Below are 12 crystals of space group P4/mmm with their Young's modulus and elastic constant C12. The values come from calculations with PET-OMat-S, run in UPET. The mean atomic mass is fixed by the formula. It is not an output of the calculations.

```json
[
  {"crystal": "Mg6Zn2GaN", "Young's modulus (GPa)": 41.5, "C12 (GPa)": 12, "mean atomic mass (u)": 36},
  {"crystal": "NbAl6W", "Young's modulus (GPa)": 195.0, "C12 (GPa)": 122, "mean atomic mass (u)": 55},
  {"crystal": "Fe6CoNi", "Young's modulus (GPa)": 198.9, "C12 (GPa)": 68, "mean atomic mass (u)": 57},
  {"crystal": "Al3CuRu2", "Young's modulus (GPa)": 233.6, "C12 (GPa)": 121, "mean atomic mass (u)": 58},
  {"crystal": "TiTaAl2Co4", "Young's modulus (GPa)": 181.2, "C12 (GPa)": 144, "mean atomic mass (u)": 65},
  {"crystal": "Mn2ZnAg", "Young's modulus (GPa)": 105.8, "C12 (GPa)": 46, "mean atomic mass (u)": 71},
  {"crystal": "NiCu2Ag", "Young's modulus (GPa)": 127.5, "C12 (GPa)": 119, "mean atomic mass (u)": 73},
  {"crystal": "FeCo6Pt", "Young's modulus (GPa)": 215.8, "C12 (GPa)": 109, "mean atomic mass (u)": 76},
  {"crystal": "Nb5WMo4", "Young's modulus (GPa)": 154.8, "C12 (GPa)": 153, "mean atomic mass (u)": 103},
  {"crystal": "Zr2CuPt", "Young's modulus (GPa)": 74.8, "C12 (GPa)": 128, "mean atomic mass (u)": 110},
  {"crystal": "TiTa2Ru3", "Young's modulus (GPa)": 196.2, "C12 (GPa)": 161, "mean atomic mass (u)": 119},
  {"crystal": "GaCuRe2", "Young's modulus (GPa)": 172.9, "C12 (GPa)": 223, "mean atomic mass (u)": 126}
]
```

Of these crystals, GaCuRe2 has the highest elastic constant C12, at 223 GPa. Mg6Zn2GaN has the lowest elastic constant C12, at 12 GPa. In general, the higher the elastic constant C12, the higher the mean atomic mass. One exception is NbAl6W against Mn2ZnAg. NbAl6W has the higher elastic constant C12 (122 GPa against 46 GPa), but its mean atomic mass is lower: 55 u against 71 u.